Table of Debye temperature, longitudinal speed of sound and elastic constant C12 for crystals that contain gallium

Calculations with PBEsol in Quantum ESPRESSO 7.5 gave the Debye temperature, longitudinal speed of sound and elastic constant C12 shown here. The table contains 12 crystals that contain gallium.

```
crystal            elastic Debye temperature (K)  longitudinal speed of sound (km/s)  C12 (GPa)
GaInAs2 (I-42d)                            277.6                                4.40      47.12
GaAlSb2 (P-4m2)                            268.8                                4.38      21.59
AlGaRu2 (Heusler)                          483.6                                6.32     170.59
GaP (rock salt)                            332.0                                5.31      55.76
AlGa2As2P (I-4m2)                          376.5                                5.54      28.01
ScGaO3 (R32)                               616.3                                7.86     163.12
Cr3GaO (Pm-3m)                             610.7                                7.44     113.95
GaBSbP (P3m1)                              441.8                                5.92      48.93
GaInAsP (R3m)                              309.4                                4.81      43.05
Ga3InN4 (P-43m)                            529.7                                6.73     140.30
GaAuO2 (R-3m)                              346.6                                4.95     103.43
Ga2InSb3 (I-4m2)                           227.9                                3.84      22.13
```

A higher elastic constant C12 tends to go with a higher Debye temperature. The rule does not hold for every pair. GaInAs2 and AlGa2As2P go against this tendency. GaInAs2 has the higher elastic constant C12 of the two (47.12 GPa against 28.01 GPa). Yet its Debye temperature is lower (277.6 K against 376.5 K). For the 3 crystals that contain antimony, the elastic constant C12 averages 30.88 GPa. For all others it averages 96.15 GPa. AlGaRu2 has the highest elastic constant C12, with 170.59 GPa. GaAlSb2 has the lowest, with 21.59 GPa. Calculations of this kind do not show whether all of these crystals can be made. Some of them exist only on paper.